The table lists the shear modulus and elastic constant C12 of 10 crystals of two elements, calculated with BLYP in SIESTA 5.4.2.

| crystal | structure | shear modulus (GPa) | C12 (GPa) |
|---|---|---|---|
| YF3 | ReO3 type | 31.27 | 12.4 |
| YAu | CsCl type | 29.37 | 67.2 |
| ScN | rock salt | 146.63 | 100.1 |
| ZrN | rock salt | 140.03 | 107.4 |
| AlN | wurtzite | 127.16 | 109.3 |
| VIr | P4/mmm | 98.84 | 116.7 |
| AlNi | CsCl type | 57.97 | 125.7 |
| TiN | rock salt | 172.73 | 132.7 |
| NbN | rock salt | 105.34 | 144.1 |
| NiSi | P2_13 | 25.01 | 144.5 |

The elastic constant C12 does not follow the shear modulus in any clear way for these crystals. The shear modulus ranges from 25.01 GPa for NiSi to 172.73 GPa for TiN. On average, the shear modulus is 138.38 GPa for the 5 crystals that contain nitrogen and 48.49 GPa for the rest.